**Calculated volume per atom and density of crystals that contain germanium**

Calculations with MACE-MPA-0 in MACE gave the volume per atom and density listed here for 8 crystals that contain germanium. The mean atomic mass needed no calculation beyond the formula.

```
crystal,volume per atom (Å³),mean atomic mass (u),density (g/cm³)
ZrGeC2 (R3m),14.410,46.97,5.413
Al2Ni9Ge (P4/mmm),11.341,54.57,7.990
Cu4SiGeO8 (P3m1),11.015,34.49,5.200
Ta4GeSnC4 (Imm2),16.266,96.32,9.833
TiNiGe (P-62m),13.978,59.73,7.096
SiGe5Sn4 (R3m),27.562,86.61,5.218
ZrTiGe2O6 (P4mm),13.585,38.03,4.649
Ru4GeSn3 (R3),16.698,104.13,10.355
```

A higher mean atomic mass tended to go with a higher density. SiGe5Sn4 and Al2Ni9Ge went against this. SiGe5Sn4 had the higher mean atomic mass, 86.61 u against 54.57 u, but its density, 5.218 g/cm³, was lower than the 7.990 g/cm³ of Al2Ni9Ge. Although the atoms of SiGe5Sn4 were heavier, its volume per atom of 27.562 Å³, against 11.341 Å³ for Al2Ni9Ge, made it the less dense of the two. For the crystals that contain tin, 3 in all, the mean density came to 8.469 g/cm³. The others averaged 6.070 g/cm³.